r2SCAN calculations in VASP gave the gap between filled and empty levels, defect formation energy and maximum shift of a host atom listed here for 12 point defects in crystals that contain tin.

```
crystal,crystal structure,defect,gap between filled and empty levels (eV),defect formation energy (eV),max. shift of a host atom (Å)
Si3SnO8,Cmmm,"Si vacancy (site 2 of 2), cell of 23 atoms",0.000,14.057,0.159
SiGe7Sn4,P3m1,"Sn vacancy (site 2 of 4), cell of 35 atoms",0.000,2.354,0.587
HfPdSn,half-Heusler,"Pd vacancy, cell of 23 atoms",0.086,3.046,0.106
SiGeSn2,P-4m2,"Si-on-Ge antisite, cell of 32 atoms",0.265,0.225,0.034
TiCd2SnO6,R3,"Ti vacancy, cell of 39 atoms",0.000,16.014,0.296
ZrHfSn2O8,Pm,"Zr-on-Sn antisite (site 1 of 2), cell of 24 atoms",3.895,-6.152,0.104
TiSn3S8,R-3m,"S vacancy (next to 2 Sn and 1 Ti), cell of 23 atoms",0.271,1.393,0.500
Ge5Sn,Cm,"Sn vacancy (site 2 of 2), cell of 35 atoms",0.000,2.543,0.605
MgSn2Pb3Se6,P3m1,"Se vacancy (site 5 of 6), cell of 35 atoms",0.272,2.453,0.246
Sn4Se3S5,R3m,"Se-on-S antisite (site 3 of 3), cell of 24 atoms",0.946,0.117,0.013
NaSnP,P6_3mc,"P interstitial, cell of 25 atoms",0.000,1.674,0.396
SnPb4S5,Immm,"Pb vacancy (site 2 of 2), cell of 29 atoms",0.663,1.370,0.351
```

Of all entries, the Ti vacancy in TiCd2SnO6 has the highest defect formation energy (16.014 eV) and the Zr-on-Sn antisite in ZrHfSn2O8 the lowest defect formation energy (−6.152 eV). Defect formation energy and gap between filled and empty levels mostly run opposite: a higher defect formation energy usually comes with a smaller gap between filled and empty levels.

One exception is the Pd vacancy in HfPdSn compared with the Sn vacancy in SiGe7Sn4: a higher defect formation energy (3.046 eV against 2.354 eV), but a larger gap between filled and empty levels (0.086 eV against 0.000 eV). The 3 crystals that contain oxygen have a mean defect formation energy of 7.973 eV, the others one of 1.686 eV.